The table below gives calculated bulk modulus, transverse speed of sound, shear modulus and longitudinal speed of sound for 8 crystals that contain antimony, obtained with PBEsol as implemented in VASP.

```json
[
  {"crystal": "Sc4SbAs3", "structure": "Pm-3m", "bulk modulus (GPa)": 85, "transverse speed of sound (km/s)": 3.10, "shear modulus (GPa)": 50, "longitudinal speed of sound (km/s)": 5.4},
  {"crystal": "In2Ni3Sb", "structure": "P6/mmm", "bulk modulus (GPa)": 123, "transverse speed of sound (km/s)": 2.35, "shear modulus (GPa)": 48, "longitudinal speed of sound (km/s)": 4.6},
  {"crystal": "ZnSiSbAs", "structure": "I2_12_12_1", "bulk modulus (GPa)": 64, "transverse speed of sound (km/s)": 2.70, "shear modulus (GPa)": 36, "longitudinal speed of sound (km/s)": 4.8},
  {"crystal": "AlGaSbAs", "structure": "Cm", "bulk modulus (GPa)": 59, "transverse speed of sound (km/s)": 2.65, "shear modulus (GPa)": 33, "longitudinal speed of sound (km/s)": 4.7},
  {"crystal": "LiSbS2", "structure": "R-3m", "bulk modulus (GPa)": 50, "transverse speed of sound (km/s)": 2.73, "shear modulus (GPa)": 30, "longitudinal speed of sound (km/s)": 4.7},
  {"crystal": "In4BiSbP2", "structure": "Pmm2", "bulk modulus (GPa)": 50, "transverse speed of sound (km/s)": 1.91, "shear modulus (GPa)": 21, "longitudinal speed of sound (km/s)": 3.7},
  {"crystal": "KHgSb", "structure": "P6_3/mmc", "bulk modulus (GPa)": 24, "transverse speed of sound (km/s)": 1.59, "shear modulus (GPa)": 15, "longitudinal speed of sound (km/s)": 2.7},
  {"crystal": "K3NaMg4Sb4", "structure": "I4mm", "bulk modulus (GPa)": 25, "transverse speed of sound (km/s)": 2.10, "shear modulus (GPa)": 15, "longitudinal speed of sound (km/s)": 3.7}
]
```

As a rule, though not without exception, a higher transverse speed of sound is accompanied by a higher longitudinal speed of sound in this set. LiSbS2 and ZnSiSbAs go against this tendency. The transverse speed of sound of LiSbS2 is higher (2.73 km/s compared with 2.70 km/s), but its longitudinal speed of sound, at 4.7 km/s, is lower than the 4.8 km/s of ZnSiSbAs. Taking only the 3 crystals that contain arsenic, the mean longitudinal speed of sound comes to 5.0 km/s. The other crystals give a mean of 3.9 km/s. The values of longitudinal speed of sound span from 2.7 km/s (KHgSb) up to 5.4 km/s (Sc4SbAs3).